The distance to the site's neighbours and change in volume per atom of iron-doped crystals that contain chlorine

For 6 iron-doped crystals that contain chlorine, the distance to the site's neighbours and change in volume per atom were calculated with PBEsol using VASP and are given below.

```json
[
  {"crystal": "CsCoCl3", "crystal structure": "P6_3/mmc", "defect": "Fe-doped, cell of 30 atoms", "mean distance to neighbours (Å)": 2.402, "change in volume (%)": 0.389},
  {"crystal": "K2MoCl6", "crystal structure": "Fm-3m", "defect": "Fe-doped, cell of 36 atoms", "mean distance to neighbours (Å)": 2.243, "change in volume (%)": -1.145},
  {"crystal": "NaMnCl3", "crystal structure": "R-3", "defect": "Fe-doped, cell of 30 atoms", "mean distance to neighbours (Å)": 2.458, "change in volume (%)": -0.723},
  {"crystal": "CoH4Cl2O2", "crystal structure": "C2/m", "defect": "Fe-doped, cell of 36 atoms", "mean distance to neighbours (Å)": 2.012, "change in volume (%)": 0.184},
  {"crystal": "Cs2WCl6", "crystal structure": "Fm-3m", "defect": "Fe-doped, cell of 36 atoms", "mean distance to neighbours (Å)": 2.264, "change in volume (%)": 0.892},
  {"crystal": "Cs2MnCl4", "crystal structure": "I4/mmm", "defect": "Fe-doped, cell of 28 atoms", "mean distance to neighbours (Å)": 2.470, "change in volume (%)": -0.658}
]
```

The distance to the site's neighbours spans from 2.012 Å for Fe-doped CoH4Cl2O2 to 2.470 Å for Fe-doped Cs2MnCl4. The data give no clear link between the distance to the site's neighbours and the change in volume per atom.